## Calculated density of states near the Fermi level and Fermi velocity for crystals of two elements

The table below lists the density of states near the Fermi level and Fermi velocity of 13 crystals of two elements, all calculated with rev-vdW-DF2 in Quantum ESPRESSO.

| crystal | DOS within 0.2 eV of the Fermi level (states/eV per atom) | mean Fermi velocity (×10⁵ m/s) |
|---|---|---|
| YCl (zinc blende) | 1.22 | 2.23 |
| NiSe (wurtzite) | 1.10 | 3.73 |
| AuS2 (Fmmm) | 1.03 | 2.95 |
| AuO2 (R-3m) | 0.81 | 2.24 |
| CuSe (P4/nmm) | 0.70 | 4.42 |
| Ba2N (R-3m) | 0.66 | 2.77 |
| PdPb2 (I4/mmm) | 0.60 | 7.48 |
| AlSb (R-3m) | 0.46 | 10.47 |
| Sr2N (R-3m) | 0.34 | 4.50 |
| ZrTe2 (CdI2 type) | 0.32 | 4.83 |
| HfN (rock salt) | 0.31 | 10.73 |
| Ca2N (R-3m) | 0.31 | 4.53 |
| Cu2Au (CdI2 type) | 0.30 | 10.57 |

The density of states near the Fermi level and the Fermi velocity tend to run against each other. Where the density of states near the Fermi level is higher, the Fermi velocity is mostly lower. One exception is AlSb compared with Ca2N. Although the density of states near the Fermi level of AlSb is higher, at 0.46 states/eV per atom against 0.31 states/eV per atom, its Fermi velocity of 10.47 ×10⁵ m/s is higher than the 4.53 ×10⁵ m/s of Ca2N.

The highest density of states near the Fermi level in the table belongs to YCl, at 1.22 states/eV per atom, and the lowest to Cu2Au, at 0.30 states/eV per atom. With one element exchanged for its heavier group partner each time, the density of states near the Fermi level goes up throughout: Ca2N 0.31 states/eV per atom, Sr2N 0.34 states/eV per atom, Ba2N 0.66 states/eV per atom.